Below are 11 point defects in crystals that contain selenium with their distance to the site's neighbours and substitution energy, as calculated in GPAW 26.7.0 with PBE.

| crystal | crystal structure | defect | mean distance to neighbours (Å) | substitution energy (eV) |
|---|---|---|---|---|
| SnSeS | C2 | Sb-doped, cell of 24 atoms | 2.974 | 1.596 |
| ZnCd3Te3Se | R3m | Cu-doped, cell of 32 atoms | 2.606 | 1.074 |
| MnSe | R-3m | Fe-doped, cell of 28 atoms | 2.651 | 0.938 |
| ZrSeS | Imma | Te-doped, cell of 24 atoms | 2.916 | 0.792 |
| GaInCu2Se4 | I-4 | Cd-doped, cell of 32 atoms | 2.643 | 0.451 |
| PdSe2 | Pa-3 | S-doped, cell of 24 atoms | 2.505 | 0.175 |
| Se | Pbam | Cl-doped, cell of 32 atoms | 2.599 | −0.085 |
| ZnHgTeSe | Pmm2 | Br-doped, cell of 32 atoms | 2.964 | −0.225 |
| SnPbSeS | Pmm2 | Cl-doped, cell of 32 atoms | 3.136 | −0.230 |
| ZnGeSeC | R3m | Cl-doped, cell of 28 atoms | 2.522 | −0.320 |
| ScGe2SbSe5 | – | Cd-doped, sheet, cell of 36 atoms | 2.892 | −0.430 |

The distance to the site's neighbours ranges from 2.505 Å for S-doped PdSe2 up to 3.136 Å for Cl-doped SnPbSeS. Sorting by distance to the site's neighbours does not bring the substitution energy into any recognisable order. Cu-doped ZnCd3Te3Se and Cl-doped Se have nearly the same distance to the site's neighbours (2.606 Å and 2.599 Å), but clearly different substitution energies (1.074 eV and −0.085 eV). The 3 crystals that contain sulfur have a mean distance to the site's neighbours of 3.009 Å, the others one of 2.673 Å. All defects here are neutral. Their energies assume that atoms are exchanged with the pure elements.